For 11 crystals of space group P3m1 that contain sulfur, the volumes per atom were calculated with rSCAN using GPAW 26.7.0, and the results are collected in the following table. The mean atomic mass listed in the table is obtained from the formula, not from the calculations.

| crystal | mean atomic mass (u) | volume per atom (Å³) |
|---|---|---|
| Hg3TeSeS | 140 | 30.41 |
| CdPbS2 | 96 | 29.78 |
| CdHgS2 | 94 | 25.74 |
| MgHgS2 | 72 | 24.41 |
| Mn2SeS | 55 | 24.15 |
| Zn3TeSeS | 72 | 23.32 |
| MgSnPbS3 | 74 | 22.97 |
| Zn2SeS | 60 | 20.97 |
| In2CS | 68 | 20.78 |
| ZnBeS2 | 35 | 16.94 |
| Ga2CS | 46 | 16.27 |

Among all entries, the largest volume per atom is found for Hg3TeSeS and the smallest volume per atom for Ga2CS, with values of 30.41 Å³ and 16.27 Å³ respectively. In these crystals, a higher mean atomic mass generally goes along with a larger volume per atom.

A counterexample is provided by MgSnPbS3, whose mean atomic mass of 74 u is higher than the 55 u of Mn2SeS, while its volume per atom of 22.97 Å³ is smaller than that of Mn2SeS, which is 24.15 Å³. Separating the table into the 3 crystals that contain mercury and the rest gives mean values of the volume per atom of 26.85 Å³ and 21.90 Å³ respectively.